I computed the density of states near the Fermi level and maximum atomic spin moment of 6 films with (110) faces at the PW91 level with FLEUR, and the table below summarizes the values. The crystal structures had been relaxed with PBEsol before these calculations.

\begin{tabular}{lrrrr}
\hline
crystal & crystal structure & film & DOS within 0.2 eV of the Fermi level (states/eV per atom) & max. spin moment of an atom (μB) \\
\hline
ZrCrN2(110) & P4/mmm & 8.8 Å & 0.3 & 2.634 \\
FeCo(110) & CsCl type & 11.9 Å & 0.7 & 2.854 \\
Fe2CoNi(110) & P4/mmm & 8.1 Å & 0.8 & 2.898 \\
FeRh(110) & CsCl type & 6.3 Å & 0.9 & 3.215 \\
Fe2PdPt(110) & Pmmm & 8.7 Å & 0.9 & 3.042 \\
FeNi(110) & P4/mmm & 7.0 Å & 1.0 & 2.901 \\
\hline
\end{tabular}

FeNi(110) has the highest density of states near the Fermi level in the table, at 1.0 states/eV per atom, while the lowest density of states near the Fermi level, 0.3 states/eV per atom, belongs to ZrCrN2(110). Crystals with a larger maximum atomic spin moment tend to have a higher density of states near the Fermi level as well, although the trend is not without exceptions. The tendency does not hold for FeRh(110) and FeNi(110). The maximum atomic spin moment of FeRh(110) is larger (3.215 μB, against 2.901 μB for FeNi(110)). Its density of states near the Fermi level is lower (0.9 states/eV per atom, against 1.0 states/eV per atom).